For 15 crystals of space group P-6c2 that contain fluorine we calculated the formation energy and lattice parameter c with PBE+U in VASP 6.6.1, and the table collects the results. The column with the mean atomic mass needs no calculation at all. You can read it off the formula.

| crystal | formation energy (eV/atom) | mean atomic mass (u) | c (Å) |
|---|---|---|---|
| KZn3NiF9 | -2.572 | 33.21 | 11.337 |
| RbMg3MnF9 | -3.460 | 27.45 | 11.401 |
| RbCoHg3F9 | -1.987 | 65.51 | 13.106 |
| RbZn3NiF9 | -2.582 | 36.52 | 11.196 |
| NaZn3FeF9 | -2.593 | 31.85 | 12.290 |
| NaBe3FeF9 | -3.287 | 19.78 | 9.654 |
| RbBe3CoF9 | -3.273 | 24.46 | 9.773 |
| RbBe3NiF9 | -3.273 | 24.44 | 9.743 |
| NaMnBe3F9 | -3.372 | 19.71 | 9.847 |
| NaBe3NiF9 | -3.233 | 19.98 | 9.676 |
| CsZn3FeF9 | -2.644 | 39.71 | 11.172 |
| CsZn3NiF9 | -2.595 | 39.91 | 11.079 |
| KBe3NiF9 | -3.274 | 21.13 | 9.709 |
| CsZn3CoF9 | -2.595 | 39.93 | 11.135 |
| KMnBe3F9 | -3.411 | 20.86 | 9.936 |

Of all the crystals here, RbCoHg3F9 has the largest lattice parameter c, at 13.106 Å, and NaBe3FeF9 has the smallest, at 9.654 Å. In general, a higher mean atomic mass comes with a larger lattice parameter c in this table, with some exceptions. CsZn3NiF9 and RbMg3MnF9 go against the trend. CsZn3NiF9 has the higher mean atomic mass of the two (39.91 u versus 27.45 u), but its lattice parameter c of 11.079 Å is smaller than the 11.401 Å we get for RbMg3MnF9. Comparing CsZn3CoF9 with NaZn3FeF9 likewise goes against the trend. With 39.93 u, CsZn3CoF9 has a higher mean atomic mass than NaZn3FeF9 at 31.85 u, but CsZn3CoF9 ends up with a lattice parameter c of 11.135 Å, which is smaller than the 12.290 Å we get for NaZn3FeF9. Going down a group gives a clean trend here: NaBe3NiF9 9.676 Å, KBe3NiF9 9.709 Å, RbBe3NiF9 9.743 Å. The lattice parameter c goes up each time.